**Calculated effective electron mass and band gap of crystals that contain silicon**

We calculated the effective electron mass and band gap of 6 crystals that contain silicon with LDA in ABINIT. The results are collected in the table below. The structures used here are not relaxed with the same method. They were relaxed earlier with PBE. The mean atomic mass follows from the chemical formula alone, so it is not a calculated result. A band gap from LDA is usually smaller than the measured band gap of the same crystal.

| crystal | structure | electron mass (mₑ) | band gap (eV) | mean atomic mass (u) |
|---|---|---|---|---|
| TiSiO4 | F-43m | 3.658 | 3.986 | 23.3 |
| TiSiO4 | P-42_1m | 2.002 | 1.491 | 23.3 |
| TiSiO4 | Cmmm | 0.817 | 0.997 | 23.3 |
| HfSiO4 | F-43m | 0.649 | 4.718 | 45.1 |
| SnSiO4 | F-43m | 0.476 | 2.667 | 35.1 |
| Si5SnC6 | P31m | 0.394 | 2.381 | 27.6 |

The effective electron mass is largest for TiSiO4 (F-43m), at 3.658 mₑ, and smallest for Si5SnC6, at 0.394 mₑ. Crystals with a higher mean atomic mass mostly have a smaller effective electron mass. This is a tendency, not a strict rule.

The tendency does not hold for HfSiO4 and Si5SnC6. For HfSiO4, the mean atomic mass is 45.1 u and the effective electron mass is 0.649 mₑ. For Si5SnC6, they are 27.6 u and 0.394 mₑ. So HfSiO4 has the higher mean atomic mass but the larger effective electron mass. If we take the 3 crystals that contain titanium, their average effective electron mass is 2.159 mₑ. The remaining crystals average 0.506 mₑ.